**Table of mean nearest-neighbour distance, band gap and density for crystals that contain arsenic**

Listed are 8 crystals that contain arsenic and their mean nearest-neighbour distance, band gap and density. The calculations used PBEsol and were carried out in GPAW 26.7.0. No calculation lies behind the mean atomic mass. It follows directly from the formula.

| crystal | mean atomic mass (u) | mean nearest-neighbour distance (Å) | band gap (eV) | density (g/cm³) |
|---|---|---|---|---|
| TaSiAs (P4/nmm) | 94.7 | 2.5983 | 0.0 | 9.9 |
| Au2AsCl (R3m) | 126.1 | 2.4112 | 0.0 | 9.1 |
| CaCo2As2 (I4/mmm) | 61.6 | 2.4656 | 0.0 | 6.4 |
| MgAgAs (half-Heusler) | 69.0 | 2.6841 | 0.0 | 5.8 |
| AlIn3AsP3 (Amm2) | 67.4 | 2.4831 | 0.7 | 4.5 |
| Al5InSb4As2 (P3m1) | 73.9 | 2.5748 | 0.3 | 4.4 |
| Al5AsP4 (Cm) | 33.4 | 2.3772 | 1.2 | 2.6 |
| K3Li3AsP (R3m) | 30.5 | 2.7766 | 1.1 | 1.9 |

Splitting the table helps here. The 3 crystals that contain phosphorus have a mean band gap of 1.0 eV, the others one of 0.1 eV. Crystals with a larger band gap tend to have a lower density. Compare AlIn3AsP3 with Al5InSb4As2. With 0.7 eV against 0.3 eV, AlIn3AsP3 has the larger band gap. Its density, however, is higher, at 4.5 g/cm³ against 4.4 g/cm³.